# Table of minimum optical phonon frequency, lattice parameter a and formation energy: crystals of space group P3m1 that contain carbon

The minimum optical phonon frequency, lattice parameter a and formation energy below were calculated for 8 crystals of space group P3m1 that contain carbon with PET-OMAD-S, using UPET 0.3.1.

\begin{tabular}{lrrr}
\hline
crystal & min. optical phonon at Γ (cm⁻¹) & a (Å) & formation energy (eV/atom) \\
\hline
HfSi7C8 & -89 & 3.1250 & -0.1760 \\
Nb3Ge2SnC2 & -70 & 3.2572 & 0.4116 \\
Hf3Nb3C4 & -37 & 3.1949 & -0.6025 \\
TiTaNb2C2 & 56 & 3.0839 & -0.6164 \\
Si3Ge2SnC2 & 65 & 3.5804 & 0.3378 \\
HfTi5CN5 & 97 & 3.0274 & -1.7892 \\
TiTaCN & 162 & 2.9948 & -0.9519 \\
TiTaC & 203 & 3.0615 & -0.7057 \\
\hline
\end{tabular}

By and large, the crystals with the larger lattice parameter a are also those with the higher formation energy. Against this tendency, the lattice parameter a of Hf3Nb3C4 exceeds that of HfSi7C8 (3.1949 Å against 3.1250 Å), while its formation energy is lower: -0.6025 eV/atom against -0.1760 eV/atom. The lattice parameter a is largest for Si3Ge2SnC2, at 3.5804 Å, and smallest for TiTaCN, at 2.9948 Å. Mean lattice parameter a: 3.0419 Å for the 4 crystals that contain titanium, 3.2894 Å for the rest. The table gives imaginary frequencies with a minus sign. Their presence means that the structure is not stable in this form.